Computed formation energies for crystals that contain silver

The table holds 7 crystals that contain silver. It lists their formation energies. GPAW was used to compute these with PBEsol. Unlike the other values, the mean atomic mass is not computed. It comes from the formula alone.

| crystal | mean atomic mass (u) | formation energy (eV/atom) |
|---|---|---|
| CoCu5AgPt (Pmm2) | 85 | 0.089 |
| VAg3 (Cu3Au type) | 94 | 0.351 |
| YAg2 (I4/mmm) | 102 | -0.356 |
| InAg2 (R-3m) | 110 | 0.017 |
| Ag2PdSn (P2_1/m) | 110 | -0.224 |
| In8Ni2AgAu (P422) | 112 | -0.112 |
| K2AgWI6 (Fm-3m) | 113 | -0.606 |

The formation energy mostly falls as the mean atomic mass grows. A few crystals may break this pattern. Compare In8Ni2AgAu with YAg2. The mean atomic mass is higher for In8Ni2AgAu, at 112 u against 102 u. The formation energy of In8Ni2AgAu, -0.112 eV/atom, is nevertheless higher than that of YAg2, -0.356 eV/atom. A similar mean atomic mass does not mean a similar formation energy. In8Ni2AgAu and K2AgWI6 show this. Their mean atomic masses are 112 u and 113 u, their formation energies -0.112 eV/atom and -0.606 eV/atom. VAg3 has the highest formation energy in the table, at 0.351 eV/atom. K2AgWI6 has the lowest, at -0.606 eV/atom.